Formation energy and volume per atom of crystals of space group Pmm2 that contain tin

The table below lists the formation energy and volume per atom of 11 crystals of space group Pmm2 that contain tin, calculated with PBEsol in VASP 6.6.1. You can get the mean atomic mass from the formula alone, without any calculation of the crystal.

```
crystal     mean atomic mass (u)  formation energy (eV/atom)  volume per atom (Å³)
GeSnPb3C3                    106                       1.120                20.372
SiSn2Pb                      118                       0.229                32.130
CoCuAgSn                      87                       0.065                14.624
Ge5Sn3                        90                       0.036                27.067
CuAg2Sn                       99                       0.012                16.815
Au2SnBi2Sb                   175                      -0.053                26.706
CoCuPdSn                      87                      -0.083                14.006
Ni6MoSn                       71                      -0.135                11.908
La2Al3Sn                      80                      -0.557                25.201
SnPbBi2O6                     84                      -1.208                16.697
ZrGe2SnO8                     40                      -1.974                10.732
```

Crystals with a higher mean atomic mass mostly have a higher formation energy as well. One pair that goes against it is Au2SnBi2Sb (mean atomic mass 175 u, formation energy -0.053 eV/atom) and CoCuAgSn (mean atomic mass 87 u, formation energy 0.065 eV/atom). Au2SnBi2Sb has the higher mean atomic mass, yet its formation energy is lower. The highest formation energy in the table belongs to GeSnPb3C3 (1.120 eV/atom), the lowest to ZrGe2SnO8 (-1.974 eV/atom).